Below are 15 palladium-doped crystals. For each, the table gives change in volume per atom and distance to the site's neighbours as calculated with PET-OMat-S in UPET.

```
crystal      crystal structure                      defect  change in volume (%)  mean distance to neighbours (Å)
Fe7Co                    Im-3m  Pd-doped, cell of 32 atoms                 1.771                             2.54
CaNi4O8                   R-3m  Pd-doped, cell of 26 atoms                 1.896                             2.00
Zr3HfO8                   Immm  Pd-doped, cell of 24 atoms                -1.719                             2.06
Cu3SbS4                  I-42m  Pd-doped, cell of 32 atoms                 0.916                             2.37
CuAgHgSnTe4                I-4  Pd-doped, cell of 40 atoms                 0.465                             2.63
ZrTi3O8                   Cmmm  Pd-doped, cell of 24 atoms                 0.482                             2.02
FeCu2SnS4                 Fmm2  Pd-doped, cell of 32 atoms                 0.671                             2.40
NiPt                      R-3m  Pd-doped, cell of 32 atoms                -0.097                             2.67
Ti3NiCu2S8                R-3m  Pd-doped, cell of 28 atoms                 0.713                             2.35
FeCo4Ni4                I4/mmm  Pd-doped, cell of 27 atoms                 1.888                             2.54
Bi2SeO2                 I4/mmm  Pd-doped, cell of 25 atoms                 4.721                             2.54
PtS                   P4_2/mmc  Pd-doped, cell of 32 atoms                 0.103                             2.34
Co3W                  P6_3/mmc  Pd-doped, cell of 24 atoms                 1.980                             2.59
Al2CoPt                 P4/mmm  Pd-doped, cell of 32 atoms                -0.114                             2.79
RuGe                 CsCl type  Pd-doped, cell of 32 atoms                 0.847                             2.69
```

For change in volume per atom, the top value is 4.721 %, for Pd-doped Bi2SeO2. The bottom value is -1.719 %, for Pd-doped Zr3HfO8. No clear trend connects change in volume per atom with distance to the site's neighbours for these crystals. Split the table by whether the crystals contain platinum. The 3 that do have a mean change in volume per atom of -0.036 %. The others average 1.219 %. Compare Pd-doped CaNi4O8 with Pd-doped FeCo4Ni4. Change in volume per atom: 1.896 % and 1.888 %, nearly the same. Distance to the site's neighbours: 2.00 Å and 2.54 Å, clearly different.